**Crystals that contain vanadium compared by maximum atomic spin moment and band gap on the k-point mesh**

This table gives maximum atomic spin moment and band gap on the k-point mesh for 16 crystals that contain vanadium. None of these values are measured. They come from r2SCAN calculations carried out in VASP. All structures used here were first relaxed with PBE+U. A gap below 0.1 eV counts as zero. Keep in mind that the mean atomic mass is taken from the formula and is not an outcome of the calculations.

| crystal | structure | mean atomic mass (u) | max. spin moment of an atom (μB) | gap on the k-point mesh (eV) |
|---|---|---|---|---|
| BaNa2V4O12 | P4/mmm | 30.5 | 0.00 | 2.90 |
| Cs2V4O9 | P4_2/m | 40.9 | 1.05 | 1.30 |
| Ta2V2Ni2O9 | P-3c1 | 48.3 | 2.48 | 1.01 |
| VTlF4 | C2/c | 55.2 | 1.87 | 0.90 |
| Sr2VP2O9 | Cc | 30.9 | 1.05 | 0.65 |
| Ba2VIrO6 | Fm-3m | 61.4 | 0.00 | 0.63 |
| Cs2VFeF8 | P2/c | 43.7 | 4.25 | 0.49 |
| VPbBO4 | Cmce | 47.6 | 1.87 | 0.31 |
| Sr2VWO6 | Fm-3m | 50.6 | 2.22 | 0.16 |
| Li2VMo2O8 | P1 | 29.6 | 1.93 | 0.12 |
| VAgO2 | P4_12_12 | 47.7 | 1.82 | 0.00 |
| CaV3Rh4O12 | Im-3 | 39.8 | 1.87 | 0.00 |
| V2InSbO6 | P1 | 43.4 | 2.51 | 0.00 |
| SrV2CuF11 | I4/m | 30.8 | 1.25 | 0.00 |
| Sr3VGaO7 | I4mm | 41.3 | 0.00 | 0.00 |
| Sr3VRuO7 | I4mm | 43.9 | 0.82 | 0.00 |

Knowing the mean atomic mass of a crystal in this table tells you little about its band gap on the k-point mesh.